**Crystals that contain zinc compared by Debye temperature, longitudinal speed of sound and volume per atom**

For 10 crystals that contain zinc, Debye temperature, longitudinal speed of sound and volume per atom were calculated with PBEsol, using CP2K 2026.2. The results are collected below.

```
crystal                elastic Debye temperature (K)  longitudinal speed of sound (km/s)  volume per atom (Å³)
Zn3Te2Se (Imm2)                               236.55                               3.970                  26.6
Zn4TeSeS2 (P3m1)                              281.38                               4.553                  22.4
Ca3ZnO (Pm-3m)                                379.34                               5.474                  22.1
HfZn (CsCl type)                              271.88                               4.103                  17.3
LiZnAs (half-Heusler)                         383.07                               4.951                  17.2
Zn2Pt (antifluorite)                          171.99                               3.726                  17.0
HfZn2Ge (P4/mmm)                              309.27                               4.301                  16.1
LiZnP (half-Heusler)                          506.33                               6.191                  15.4
Zn2PbN2 (P-3m1)                               333.83                               4.663                  13.9
MgZnO2 (P4/mmm)                               656.18                               7.489                   9.8
```

- Crystals with higher longitudinal speeds of sound mostly have higher Debye temperatures as well.
- Zn4TeSeS2 and HfZn2Ge go against this. Zn4TeSeS2 has the higher longitudinal speed of sound (4.553 km/s against 4.301 km/s), yet its Debye temperature, 281.38 K, is lower than that of HfZn2Ge, 309.27 K.
- MgZnO2 and Zn2Pt mark the two ends of the range in Debye temperature, with 656.18 K and 171.99 K.